**Computed elastic constant C12, maximum zone-centre phonon frequency without LO shift, formation energy and minimum optical phonon frequency for a set of crystals that contain sulfur**

Every value in the table below is a calculated one: UPET 0.3.1 was used with PET-OMat-S to obtain the elastic constant C12, maximum zone-centre phonon frequency without LO shift, formation energy and minimum optical phonon frequency of 14 crystals that contain sulfur.

\begin{tabular}{lrrrr}
\hline
crystal & C12 (GPa) & max. phonon at Γ, no LO shift (cm⁻¹) & formation energy (eV/atom) & min. optical phonon at Γ (cm⁻¹) \\
\hline
NaCrSeS (R3m) & 30 & 299.5 & -0.8785 & 122.64 \\
Sr4HgSnS6 (P-3m1) & 150 & 255.6 & -1.4664 & 17.18 \\
MgCd2Se2S (P-3m1) & 43 & 270.4 & -0.7273 & 48.01 \\
AlInS3 (R3c) & 66 & 348.5 & -0.7436 & 82.68 \\
Zr4BS2N (P-3m1) & 90 & 567.5 & -1.4624 & 95.65 \\
Pb5Se4S (R-3m) & 24 & 196.0 & -0.5622 & 24.80 \\
K4SeS (R-3m) & 13 & 165.9 & -1.0854 & 58.68 \\
Zn5Te2S3 (R3m) & 37 & 311.4 & -0.6088 & 31.04 \\
Ga2TeS (R-3m) & 42 & 141.5 & -0.2293 & 41.53 \\
MgHgS2 (P4/mmm) & 43 & 262.5 & -0.6447 & 64.99 \\
YTiS3 (cubic perovskite) & 57 & 444.9 & -1.2596 & -136.57 \\
Pb5TeS4 (R-3m) & 27 & 220.6 & -0.5121 & 19.09 \\
HgPbSeS (P3m1) & 29 & 223.2 & -0.2738 & 17.00 \\
Cu4AgS4 (P-3m1) & 92 & 427.9 & -0.1603 & 31.57 \\
\hline
\end{tabular}

The elastic constant C12 is highest for Sr4HgSnS6 (150 GPa) and lowest for K4SeS (13 GPa). A higher maximum zone-centre phonon frequency without LO shift and a higher elastic constant C12 tend to go together in these crystals, even if not every crystal fits the pattern. One exception is worth pointing out: Zn5Te2S3 has a higher maximum zone-centre phonon frequency without LO shift than Sr4HgSnS6 (311.4 cm⁻¹ against 255.6 cm⁻¹), but its elastic constant C12 is lower, 37 GPa compared with 150 GPa. The mean elastic constant C12 is 28 GPa for the 5 crystals that contain selenium and 67 GPa for all other crystals in the table.

A negative value in the phonon table should not be read as a real frequency below zero. It stands for an imaginary frequency, and that is a sign that the structure is unstable in this form.